## Degree of spin polarisation near the Fermi level, net spin moment per atom and density of states near the Fermi level for crystals of three elements

Below are 14 crystals of three elements with their degree of spin polarisation near the Fermi level, net spin moment per atom and density of states near the Fermi level. All values are calculated: r2SCAN, run in VASP.

| crystal | structure | degree of spin polarisation (%) | net moment per atom (μB) | DOS within 0.2 eV of the Fermi level (states/eV per atom) |
|---|---|---|---|---|
| VPbO3 | cubic perovskite | 99.89 | 0.200 | 0.30 |
| HfVC | P3m1 | 28.47 | 0.242 | 0.57 |
| SrCo2As2 | I4/mmm | 21.12 | 0.290 | 0.52 |
| Ti2TaN3 | P-6m2 | 62.02 | 0.310 | 0.26 |
| Fe2MoB4 | Immm | 30.97 | 0.344 | 0.44 |
| TiCr2Ge6 | C222 | 6.57 | 0.435 | 0.43 |
| CrCo2Se4 | C2/m | 90.80 | 0.572 | 0.23 |
| Co3SnC | Pm-3m | 39.06 | 0.586 | 0.38 |
| FePbO2 | Cmcm | 22.49 | 0.695 | 0.31 |
| CaFeO3 | cubic perovskite | 11.65 | 0.734 | 0.18 |
| MnAlCu2 | Heusler | 10.40 | 0.961 | 0.31 |
| Mn2AlW | Heusler | 7.62 | 1.296 | 0.38 |
| InFe3C | Pm-3m | 66.10 | 1.334 | 0.89 |
| Co6NiRh | Pmm2 | 60.44 | 1.518 | 0.80 |

Co6NiRh has the largest net spin moment per atom in the table, 1.518 μB. VPbO3 has the smallest, 0.200 μB. The degree of spin polarisation near the Fermi level and the net spin moment per atom show no clear connection here.